Computed net spin moments per atom for a set of crystals of two elements

For 15 crystals of two elements, the net spin moments per atom were computed with LDA. The program used was GPAW 26.7.0. The table summarises the results. The crystal structures used here had previously been relaxed with PBEsol. Only the mean atomic mass is not a calculated quantity here, as it follows from the formula.

| crystal | structure | mean atomic mass (u) | net moment per atom (μB) |
|---|---|---|---|
| Co3Ni | Imm2 | 58.87 | 1.350 |
| CoPt | WC type | 127.01 | 1.091 |
| MnS | R-3m | 43.50 | 0.000 |
| MnAs | Pnma | 64.93 | 0.766 |
| FeAu7 | Fm-3m | 179.33 | 0.000 |
| Co4N | Pm-3m | 49.95 | 1.208 |
| Co6Ir | R-3 | 77.97 | 1.171 |
| Co11Rh | Pmm2 | 62.60 | 1.458 |
| NbCo | CsCl type | 75.92 | 0.000 |
| Ti3Ru5 | Im-3m | 81.12 | 0.152 |
| CoAg | R-3m | 83.40 | 0.813 |
| Co3C | Pnma | 47.20 | 0.639 |
| MnS2 | Pa-3 | 39.69 | 0.334 |
| TiCl2 | fluorite | 39.59 | 0.666 |
| CoCu | R-3m | 61.24 | 0.718 |

The net spin moment per atom does not follow the mean atomic mass in any clear way here.